Calculated Debye temperature, volume per atom and bulk modulus of crystals of 5 elements

For 11 crystals of 5 elements, we calculated the Debye temperature, volume per atom and bulk modulus with MACE-MPA-0 in MACE 0.3.16, and the results are collected in the table below.

| crystal | elastic Debye temperature (K) | volume per atom (Å³) | bulk modulus (GPa) |
|---|---|---|---|
| Al5Ni2CuPtIr (Cm) | 385 | 14.407 | 140 |
| BaNaTiBiO6 (F-43m) | 478 | 13.878 | 127 |
| TiNbSiGeO8 (I-4m2) | 594 | 10.861 | 191 |
| CdCu2SiTe3Se (Cm) | 205 | 27.539 | 47 |
| Li4TaV2BiO12 (R3) | 446 | 10.594 | 95 |
| CsRbTl2Bi4O8 (C2) | 107 | 25.947 | 14 |
| BaSrCuTeO2 (P4mm) | 279 | 21.159 | 59 |
| Al2Ga4SbPN4 (Cm) | 330 | 16.372 | 62 |
| ZnCd3Si2Ge2O12 (P1) | 608 | 9.915 | 200 |
| Mg2ZnHgTe3Se (Aem2) | 180 | 32.216 | 38 |
| ZrHfCoNi3Si4 (P2) | 465 | 13.650 | 166 |

Crystals with a larger volume per atom tend to have a lower Debye temperature. For BaNaTiBiO6 and Li4TaV2BiO12, the trend does not hold: the volume per atom is 13.878 Å³ for BaNaTiBiO6 and 10.594 Å³ for Li4TaV2BiO12, whereas the Debye temperature is 478 K and 446 K, respectively, so the Debye temperature of BaNaTiBiO6 is higher. The 3 crystals that contain tellurium have a mean volume per atom of 26.971 Å³, compared with 14.453 Å³ for the rest.